## Selected crystals of space group Imm2 that contain lead: calculated minimum optical phonon frequency, density, mean nearest-neighbour distance and maximum zone-centre phonon frequency without LO shift

The 9 crystals of space group Imm2 that contain lead below are listed with their minimum optical phonon frequency, density, mean nearest-neighbour distance and maximum zone-centre phonon frequency without LO shift, computed by PET-OMat-S in UPET 0.3.1.

| crystal | min. optical phonon at Γ (cm⁻¹) | density (g/cm³) | mean nearest-neighbour distance (Å) | max. phonon at Γ, no LO shift (cm⁻¹) |
|---|---|---|---|---|
| SnPb4Te4Se | -40 | 7.5 | 3.17 | 118.38 |
| Sn2Pb3Te3Se2 | -71 | 7.2 | 3.11 | 132.38 |
| SnPb2TeS2 | -110 | 6.8 | 2.97 | 187.21 |
| CaZrSi2Pb2 | -31 | 6.5 | 2.84 | 351.55 |
| Hg4PbS5 | 20 | 6.8 | 2.62 | 247.94 |
| Zn3Pb2SeS4 | -48 | 5.2 | 2.53 | 289.27 |
| Ge2Pb5C3 | 23 | 8.4 | 2.43 | 459.64 |
| GePb3C2 | 47 | 8.5 | 2.42 | 447.13 |
| Hf2SiPbO8 | 51 | 8.4 | 1.93 | 787.71 |

The minimum optical phonon frequency ranges from -110 cm⁻¹ for SnPb2TeS2 to 51 cm⁻¹ for Hf2SiPbO8. A higher maximum zone-centre phonon frequency without LO shift mostly goes with a higher minimum optical phonon frequency in these crystals. Counter to this, SnPb2TeS2 combines a higher maximum zone-centre phonon frequency without LO shift than SnPb4Te4Se (187.21 cm⁻¹ against 118.38 cm⁻¹) with a lower minimum optical phonon frequency (-110 cm⁻¹ against -40 cm⁻¹). The 3 crystals that contain tellurium have a mean minimum optical phonon frequency of -74 cm⁻¹, the remaining ones 10 cm⁻¹. Imaginary phonon frequencies are listed as negative numbers. Where such a value appears, the structure is unstable in this form.